The minimum direct gaps in the following table were computed in VASP with SCAN, for 7 crystals of space group Pmm2. I should mention that the geometries were relaxed with LDA before these calculations were done. Unlike the other columns, the mean atomic mass was not calculated but taken from the formula.

```
crystal,mean atomic mass (u),minimum direct gap (eV)
Cd3HgTe2Se2,119,0.35
Zr3TiSe8,79,0.62
Mg2Hg2Te2SeS,102,0.67
Zr3TiS8,48,0.91
Zr3TiO8,37,3.26
Hf3TiO8,59,3.27
Zr3HfO8,48,4.81
```

Of all the crystals here, Zr3HfO8 has the largest minimum direct gap (4.81 eV), while Cd3HgTe2Se2 has the smallest (0.35 eV). As a rule, a higher mean atomic mass goes with a smaller minimum direct gap in this table, with some exceptions. This does not hold for Hf3TiO8 and Zr3TiS8. Although Hf3TiO8 has a higher mean atomic mass, 59 u against 48 u, its minimum direct gap of 3.27 eV is larger than the 0.91 eV of Zr3TiS8.